For 13 crystals that contain nitrogen, elastic constant C44, elastic constant C11, phonon-limited resistivity at 300 K and shear modulus were calculated with PBEsol using the unnamed code. The results are given below.

```json
[
  {"crystal": "Zr3HfN4", "structure": "P4/mmm", "C44 (GPa)": 127.0, "C11 (GPa)": 481.73, "resistivity from phonons at 300 K (μΩ cm)": 11.9, "shear modulus (GPa)": 165.23},
  {"crystal": "Ti4CN3", "structure": "P4/mmm", "C44 (GPa)": 185.0, "C11 (GPa)": 556.05, "resistivity from phonons at 300 K (μΩ cm)": 16.7, "shear modulus (GPa)": 208.10},
  {"crystal": "Nb5C2N3", "structure": "P-6m2", "C44 (GPa)": 159.1, "C11 (GPa)": 555.97, "resistivity from phonons at 300 K (μΩ cm)": 19.0, "shear modulus (GPa)": 189.38},
  {"crystal": "Ta2Nb2CN", "structure": "P3m1", "C44 (GPa)": 109.5, "C11 (GPa)": 458.42, "resistivity from phonons at 300 K (μΩ cm)": 19.1, "shear modulus (GPa)": 126.77},
  {"crystal": "TiTaN", "structure": "P3m1", "C44 (GPa)": 118.8, "C11 (GPa)": 453.60, "resistivity from phonons at 300 K (μΩ cm)": 20.8, "shear modulus (GPa)": 130.97},
  {"crystal": "Ti2N", "structure": "rutile", "C44 (GPa)": 149.3, "C11 (GPa)": 323.13, "resistivity from phonons at 300 K (μΩ cm)": 21.0, "shear modulus (GPa)": 126.99},
  {"crystal": "TaW2N3", "structure": "P-62m", "C44 (GPa)": 150.9, "C11 (GPa)": 686.65, "resistivity from phonons at 300 K (μΩ cm)": 21.2, "shear modulus (GPa)": 201.60},
  {"crystal": "VMoN2", "structure": "P312", "C44 (GPa)": 284.9, "C11 (GPa)": 578.91, "resistivity from phonons at 300 K (μΩ cm)": 22.6, "shear modulus (GPa)": 230.57},
  {"crystal": "HfNbV2N4", "structure": "P3m1", "C44 (GPa)": 149.8, "C11 (GPa)": 574.32, "resistivity from phonons at 300 K (μΩ cm)": 27.9, "shear modulus (GPa)": 182.32},
  {"crystal": "TaMoN", "structure": "P3m1", "C44 (GPa)": 102.2, "C11 (GPa)": 411.61, "resistivity from phonons at 300 K (μΩ cm)": 32.8, "shear modulus (GPa)": 102.90},
  {"crystal": "Ti4CN2", "structure": "I4/mmm", "C44 (GPa)": 136.9, "C11 (GPa)": 459.93, "resistivity from phonons at 300 K (μΩ cm)": 33.3, "shear modulus (GPa)": 136.55},
  {"crystal": "Nb4CN2", "structure": "I4/mmm", "C44 (GPa)": 128.1, "C11 (GPa)": 629.39, "resistivity from phonons at 300 K (μΩ cm)": 34.0, "shear modulus (GPa)": 159.31},
  {"crystal": "Nb4VC2N3", "structure": "P-6m2", "C44 (GPa)": 143.1, "C11 (GPa)": 552.69, "resistivity from phonons at 300 K (μΩ cm)": 37.0, "shear modulus (GPa)": 179.59}
]
```

Shear modulus and phonon-limited resistivity at 300 K show no consistent connection in these data. The phonon-limited resistivity at 300 K ranges from 11.9 μΩ cm for Zr3HfN4 to 37.0 μΩ cm for Nb4VC2N3.